Using the unnamed code with revPBE, we calculated the volume per atom and density of 8 crystals with the bcc structure. The table summarises these values.

```
crystal  volume per atom (Å³)  density (g/cm³)
Na                       39.3             0.97
Ca                       44.0             1.51
Mg                       23.6             1.71
Ga                       19.7             5.88
Zn                       15.9             6.82
Fe                       11.6             8.02
Mo                       15.9            10.00
Ir                       15.2            21.00
```

- There is a general tendency for the volume per atom to be smaller in crystals whose density is higher.
- An exception appears with Ca and Na. The volume per atom of Ca is larger (44.0 Å³, against 39.3 Å³ for Na), even though Ca has the higher density (1.51 g/cm³, against 0.97 g/cm³).
- The higher density of Ca comes entirely from the mass of its atoms. Their mean atomic mass is 40.1 u, whereas for Na it is 23.0 u, and this difference is large enough to offset the larger volume per atom of Ca.
- The highest density in the table belongs to Ir (21.00 g/cm³). The lowest density belongs to Na (0.97 g/cm³).